Below are the calculated band gap and mean nearest-neighbour distance of 6 single layers. The calculations used RPBE+D3 as implemented in GPAW.

```
crystal	band gap (eV)	mean nearest-neighbour distance (Å)
GeSeS	0.2	2.5002
Ge3SnSe4S4	0.3	2.5251
GeSnSe2S2	0.5	2.5446
GeSn3Se4S4	0.6	2.5827
SnSeS	1.0	2.6582
Bi2Te2Se	1.1	3.0419
```

The order of the crystals by mean nearest-neighbour distance is identical to their order by band gap. The mean nearest-neighbour distance ranges from 2.5002 Å for GeSeS to 3.0419 Å for Bi2Te2Se.